Calculated gap between filled and empty levels and maximum atomic spin moment for point defects in crystals that contain silicon

Calculated gap between filled and empty levels and maximum atomic spin moment of 8 point defects in crystals that contain silicon. Method vdW-DF-C09, program SIESTA. The structures used had been relaxed with PBEsol.

```
crystal,crystal structure,defect,gap between filled and empty levels (eV),max. spin moment of an atom (μB)
Mg2SiO4,spinel,12.5% Ga,0.000,0.095
Mg2TiSiO6,R3,"In-doped, cell of 40 atoms",0.000,0.119
SiO2,P4_12_12,12.5% B,0.128,0.210
Y2Si2O7,C2/m,"Sb-doped, cell of 33 atoms",0.525,0.330
Mg4SiGeO8,I-4,"Mg vacancy, cell of 27 atoms",0.000,0.340
SiC,wurtzite,"H interstitial, cell of 49 atoms",0.176,0.414
TiSiN2O,Cc,"N vacancy (next to 2 Si and 1 Ti), cell of 29 atoms",0.144,0.429
Co4SiGe3,R3,"12.5% Fe, −1% biaxial strain in the (0001) plane",0.000,0.582
```

For the 3 crystals that contain magnesium, the mean gap between filled and empty levels is 0.000 eV, compared with 0.195 eV for the rest. In this table, maximum atomic spin moment does not follow gap between filled and empty levels in any clear way.